This table collects calculated values of electron affinity, band gap and ionisation energy for 6 films with (001) faces. The calculations used PBEsol as implemented in VASP.

```
crystal    crystal structure              film  electron affinity (eV)  band gap (eV)  ionisation energy (eV)
PbF2(001)         P2_12_12_1             4.0 Å                   1.597          4.984                    6.58
ZrO2(001)           I4_1/amd             8.0 Å                   2.729          3.271                    6.00
Si(001)              diamond  16.3 Å, H-capped                   4.038          0.798                    4.84
Sn(001)              diamond   9.8 Å, H-capped                   4.179          0.599                    4.78
HfO2(001)           P4_2/mnm             4.8 Å                   2.170          2.570                    4.74
InSb(001)               Pa-3             7.9 Å                   3.980          0.479                    4.46
```

The band gap is largest for PbF2(001) (4.984 eV). It is smallest for InSb(001) (0.479 eV). Where the band gap is larger, the ionisation energy is usually higher too. HfO2(001) and Si(001) form an exception. The band gap of HfO2(001) (2.570 eV) is larger than that of Si(001) (0.798 eV). Even so, the ionisation energy of HfO2(001) (4.74 eV) is lower than that of Si(001) (4.84 eV).